We calculated the mean nearest-neighbour distance and formation energy of 13 crystals of space group P-6m2 that contain magnesium with r2SCAN, using VASP, and collected the results in the table below.

| crystal | mean nearest-neighbour distance (Å) | formation energy (eV/atom) |
|---|---|---|
| MgZnO2 | 2.00 | -2.29 |
| Mg4As2S | 2.49 | -0.83 |
| MgSc2C2 | 2.20 | -0.02 |
| MgIn2GeO6 | 1.95 | -1.94 |
| Mg5ZnO6 | 2.01 | -2.75 |
| Sr7Mg | 4.12 | 0.05 |
| Mg2Cd3Ag3 | 2.96 | -0.12 |
| Mg3ZnO4 | 2.01 | -2.63 |
| Mg2CrMoN4 | 2.08 | -0.95 |
| MgMn6Ge5Sn | 2.58 | -0.10 |
| Mg5CdO6 | 2.06 | -2.61 |
| Mg5HgO6 | 2.06 | -2.41 |
| Mg14CdSb | 3.13 | -0.05 |

On the whole, the formation energy goes up with the mean nearest-neighbour distance: where the mean nearest-neighbour distance is larger, the formation energy is mostly higher too. One exception is Mg2Cd3Ag3 compared with MgSc2C2: Mg2Cd3Ag3 has the larger mean nearest-neighbour distance of the two (2.96 Å against 2.20 Å), yet its formation energy is lower (-0.12 eV/atom against -0.02 eV/atom). A further exception shows up for Mg5CdO6 and MgIn2GeO6. With 2.06 Å against 1.95 Å, Mg5CdO6 has the larger mean nearest-neighbour distance of the two, while its formation energy (-2.61 eV/atom) is lower than that of MgIn2GeO6 (-1.94 eV/atom).